# Minimum direct gap, effective electron mass and mean nearest-neighbour distance of crystals that contain hafnium

The table below lists the minimum direct gap, effective electron mass and mean nearest-neighbour distance of 8 crystals that contain hafnium, all calculated with PBE in GPAW 26.7.0.

| crystal | structure | minimum direct gap (eV) | electron mass (mₑ) | mean nearest-neighbour distance (Å) |
|---|---|---|---|---|
| HfSnSO2 | P4/mmm | 0.8 | 0.1 | 2.34 |
| Hf2S3O | P2_1 | 1.6 | 0.9 | 2.30 |
| HfZnIn2O6 | R-3 | 2.3 | 0.3 | 2.11 |
| ZrHfTi2O8 | P2 | 2.8 | 0.8 | 1.96 |
| HfZn2GeO6 | R3 | 2.8 | 0.3 | 1.96 |
| ZrHf2TiO8 | P2 | 3.0 | 1.0 | 2.02 |
| BaSrHf2O6 | Fm-3m | 3.6 | 0.5 | 2.27 |
| HfSiO4 | Pmc2_1 | 5.1 | 0.6 | 1.76 |

Of the crystals in the table, HfSnSO2 has the largest mean nearest-neighbour distance (2.34 Å) and HfSiO4 the smallest mean nearest-neighbour distance (1.76 Å). On the whole, the mean nearest-neighbour distance goes down as the minimum direct gap goes up: where the minimum direct gap is larger, the mean nearest-neighbour distance is mostly smaller. Compare BaSrHf2O6 with ZrHfTi2O8: the minimum direct gap is 3.6 eV for BaSrHf2O6 and 2.8 eV for ZrHfTi2O8, so BaSrHf2O6 has the larger minimum direct gap. Even so, its mean nearest-neighbour distance of 2.27 Å is larger than the 1.96 Å of ZrHfTi2O8.